Computed band gaps for crystals that contain copper

The following table holds band gaps of 12 crystals that contain copper, as computed with WC in GPAW. Before these calculations, another method, HSE06, relaxes the crystal structures. We take the mean atomic mass from the formula, not from the calculations.

| crystal | band gap (eV) | mean atomic mass (u) |
|---|---|---|
| AlCuTe2 (P-4m2) | 0.7 | 86 |
| AlCuSe2 (I-42d) | 0.9 | 62 |
| YCuO2 (P6_3/mmc) | 2.6 | 46 |
| SrCu2O2 (I4_1/amd) | 1.8 | 49 |
| Y2ScCu3O6 (C2/m) | 2.5 | 42 |
| Cu2HgSiS4 (I-42m) | 0.4 | 61 |
| YSc2Cu3O6 (C2/m) | 2.4 | 39 |
| AlCuTe2 (Ama2) | 0.0 | 86 |
| YCuO2 (R-3m) | 2.7 | 46 |
| Al2CuAuSe4 (I-4) | 0.5 | 79 |
| AlCuTe2 (I-42d) | 1.1 | 86 |
| Y2CuAgO4 (P-6m2) | 2.1 | 52 |

The band gap is largest for YCuO2 (R-3m) (2.7 eV) and smallest for AlCuTe2 (Ama2) (0.0 eV). We see a general tendency for a higher mean atomic mass to go with a smaller band gap.

Compare AlCuTe2 (I-42d) with Cu2HgSiS4: the mean atomic mass of AlCuTe2 (I-42d) is higher (86 u against 61 u), and still its band gap is larger, at 1.1 eV against 0.4 eV. For the 6 entries that contain oxygen, the mean band gap comes to 2.4 eV. The other entries give 0.6 eV.